### Band gaps for a set of crystals of three elements

Below are the band gaps of 9 crystals of three elements. They come from r2SCAN calculations in GPAW. All geometries had been optimized with PBE before this work. The column for mean atomic mass is derived from the formula rather than calculated.

| crystal | mean atomic mass (u) | band gap (eV) |
|---|---|---|
| ScAl3N4 (Cc) | 22.7 | 4.3 |
| CaTiO3 (P4mm) | 27.2 | 2.8 |
| SiGeO4 (F-43m) | 27.5 | 4.8 |
| FeSn2H6 (Fm-3m) | 33.3 | 0.3 |
| Zr2TiC3 (I4/mmm) | 44.4 | 0.0 |
| PbAs2O6 (P-31m) | 50.3 | 2.6 |
| Rb2PdC2 (P-3m1) | 60.3 | 1.7 |
| CoMoSi (P-62m) | 61.0 | 0.0 |
| Co4AgRh (P-6) | 74.4 | 0.0 |

With similar mean atomic masses of 27.2 u and 27.5 u, CaTiO3 and SiGeO4 still differ in band gap, at 2.8 eV and 4.8 eV. Crystals with a higher mean atomic mass tend to have a smaller band gap.

An exception is PbAs2O6. Its mean atomic mass of 50.3 u is higher than the 33.3 u of FeSn2H6. Its band gap of 2.6 eV is larger than the 0.3 eV of FeSn2H6. On average, the band gap is 3.4 eV for the 3 crystals that contain oxygen. For the rest, it is 1.1 eV.